We calculated the volume per atom, Poisson's ratio and bulk modulus of 9 crystals of space group Pm that contain selenium. The calculations used SevenNet-0+D3(BJ) and were run in SevenNet.

| crystal | volume per atom (Å³) | Poisson's ratio | bulk modulus (GPa) |
|---|---|---|---|
| InSb3Te5Se | 30.21 | 0.379 | 43.2 |
| Mo4TeSe7 | 20.74 | 0.367 | 57.7 |
| ScBi2SbTe4Se2 | 30.00 | 0.359 | 37.2 |
| Mo4Te3Se5 | 22.01 | 0.356 | 52.2 |
| GaIn3Se4 | 28.37 | 0.321 | 31.9 |
| Sb4SeS3I4 | 29.53 | 0.320 | 21.0 |
| Ga3In5Se5S3 | 26.72 | 0.317 | 33.3 |
| Sb8Se3S9 | 23.66 | 0.309 | 30.2 |
| GaIn3Se2S2 | 26.82 | 0.309 | 31.9 |

The 4 crystals that contain tellurium have a mean Poisson's ratio of 0.365. The others have a mean of 0.315. The bulk modulus and the Poisson's ratio tend to rise together. A higher bulk modulus usually comes with a higher Poisson's ratio. Compare GaIn3Se2S2 with Sb4SeS3I4. The bulk modulus is 31.9 GPa for GaIn3Se2S2 and 21.0 GPa for Sb4SeS3I4. The Poisson's ratio is 0.309 for GaIn3Se2S2 and 0.320 for Sb4SeS3I4, so it is lower for the crystal with the higher bulk modulus.